Table of Young's modulus, elastic constant C33 and elastic constant C12 for crystals that contain yttrium

This table contains Young's modulus, elastic constant C33 and elastic constant C12 of 17 crystals that contain yttrium, computed at the PBEsol level with the unnamed code.

| crystal | structure | Young's modulus (GPa) | C33 (GPa) | C12 (GPa) |
|---|---|---|---|---|
| Y2Se3 | P-3m1 | 41 | 69 | 55 |
| Y2Sc2Si3 | P-6m2 | 62 | 80 | 68 |
| Y3Mg2Al | P-3m1 | 77 | 121 | 30 |
| Y2AgAuO4 | P-6m2 | 82 | 278 | 66 |
| YMnAl | P4/nmm | 85 | 111 | 52 |
| Y2GaN3 | P3m1 | 93 | 130 | 107 |
| Y4Se3 | R-3m | 94 | 112 | 32 |
| YTlO3 | R32 | 113 | 160 | 129 |
| YAgSn | P-62m | 116 | 133 | 49 |
| Y4ScAs5 | I4/m | 134 | 201 | 43 |
| YInO3 | R32 | 158 | 194 | 138 |
| Y4InN5 | R-3m | 265 | 322 | 100 |
| Y3InN4 | I4/mmm | 272 | 297 | 89 |
| YHfC2 | R-3m | 287 | 327 | 102 |
| YSc2InN4 | I-4m2 | 309 | 344 | 110 |
| CeYCo6B4 | P6/mmm | 315 | 330 | 106 |
| YSc4N5 | I4/mmm | 365 | 405 | 94 |

Crystals with a higher Young's modulus mostly have a higher elastic constant C33 as well. An exception is seen for YAgSn and Y2AgAuO4: YAgSn has the higher Young's modulus of the two (116 GPa against 82 GPa), yet its elastic constant C33 is lower (133 GPa against 278 GPa). The mean Young's modulus is 261 GPa for the 5 crystals that contain nitrogen and 130 GPa for all others. The Young's modulus is highest for YSc4N5 and lowest for Y2Se3, with values of 365 GPa and 41 GPa respectively.